Volume per atom and lattice parameter b across crystals of space group Pm that contain silicon

For 9 crystals of space group Pm that contain silicon, the volume per atom and lattice parameter b were calculated with r2SCAN+rVV10, using the unnamed code. The results are collected in the table that follows. The mean atomic mass in the table is not a result of the calculations. It follows directly from the chemical formula.

| crystal | mean atomic mass (u) | volume per atom (Å³) | b (Å) |
|---|---|---|---|
| PtIr3Si3Ge | 116.08 | 14.6 | 3.44 |
| ZrSiGe4Sn2 | 80.91 | 26.9 | 4.17 |
| Ni5Pt2IrSi8 | 68.78 | 12.9 | 3.40 |
| Co3Mo3Si2Ge2 | 66.61 | 13.8 | 3.53 |
| Ni3PtSi3Ge | 66.01 | 13.0 | 3.44 |
| NiRuSiGe | 65.12 | 13.2 | 3.08 |
| Ni3PtSi4 | 60.44 | 12.6 | 3.40 |
| Ni3RuSi4 | 48.69 | 12.2 | 3.05 |
| CoNi3Si4 | 43.42 | 11.7 | 3.28 |

Crystals with a larger volume per atom tend, on the whole, to have a larger lattice parameter b as well. One departure from the rule concerns NiRuSiGe and Ni3PtSi4. Although NiRuSiGe has the larger volume per atom (13.2 Å³, compared with 12.6 Å³), its lattice parameter b of 3.08 Å is smaller than the 3.40 Å of Ni3PtSi4. Those 6 crystals that contain nickel average 3.27 Å in lattice parameter b, while the remaining ones average 3.71 Å.